### Worked example: elastic constant C11, density and Debye temperature of crystals that contain oxygen

For this exercise we calculated the elastic constant C11, density and Debye temperature of 11 crystals that contain oxygen with PET-OMAD-S, using UPET, and collected the results in the table.

```
crystal             C11 (GPa)  density (g/cm³)  elastic Debye temperature (K)
Ba2TiMoO6 (P4/mmm)     324.63            6.697                            548
Rb2NbBiO6 (Fm-3m)      298.74            6.748                            507
MgGeO2 (R-3m)          264.41            4.771                            698
CrWO6 (P4/nmm)         231.88            4.908                            417
TaNbV2O10 (P4)         204.79            4.796                            440
CuScO2 (P6_3/mmc)      202.33            4.648                            371
LiNbO3 (R3c)           201.19            4.669                            576
Li2HfMoO6 (R3)         191.79            6.059                            506
LuBi2BrO4 (P4/mmm)     185.53            9.057                            291
PbO (rock salt)        161.51           10.643                            247
KLiO (I4/mmm)           42.63            1.761                            274
```

Compare the Debye temperature with the elastic constant C11: where one is higher, the other is usually higher too. The tendency does not hold for LiNbO3 and CrWO6. The Debye temperature of LiNbO3 is higher, 576 K against 417 K, but its elastic constant C11, 201.19 GPa, is lower than that of CrWO6, 231.88 GPa. Of the crystals in the table, MgGeO2 has the highest Debye temperature, 698 K, and PbO has the lowest, 247 K.